Listed below are 12 films that contain iron with their work function and net spin moment per atom, each worked out in GPAW 26.7.0 with PBEsol.

| crystal | crystal structure | film | work function (eV) | net moment per atom (μB) |
|---|---|---|---|---|
| TiFe2Sn(110) | Heusler | 8.4 Å | 4.41 | 0.289 |
| MnGaFeBi(100) | Pmn2_1 | 8.2 Å | 4.32 | 1.291 |
| Fe3Ni(111) | Cu3Au type | 8.1 Å | 5.16 | 1.926 |
| Fe3Co(100) | Pmma | 5.9 Å | 4.98 | 2.408 |
| FeRu2Pb(110) | Heusler | 4.4 Å | 4.47 | 0.610 |
| Fe2Co2NiPt(010) | Amm2 | 3.6 Å | 4.86 | 1.746 |
| Fe2NiSi(110) | F-43m | 3.9 Å | 4.88 | 1.218 |
| Fe2Ni3(100) | C2/m | 7.1 Å | 4.43 | 1.534 |
| FeCo4(100) | C2/m | 7.1 Å | 4.73 | 1.877 |
| MgFeF4(100) | Cmmm | 10.0 Å | 5.21 | 0.667 |
| FeNiPt2(110) | Pmmm | 4.3 Å | 5.27 | 1.171 |
| FeCoNiO3(001) | – | 13 Å, Ni at the surface | 4.37 | 1.445 |

For these crystals, the work function and the net spin moment per atom appear to vary independently of each other. Of all the crystals in the table, Fe3Co(100) has the largest net spin moment per atom at 2.408 μB, while TiFe2Sn(110) has the smallest net spin moment per atom at 0.289 μB. On average, the net spin moment per atom is 1.869 μB for the 4 crystals that contain cobalt and 1.088 μB for the rest.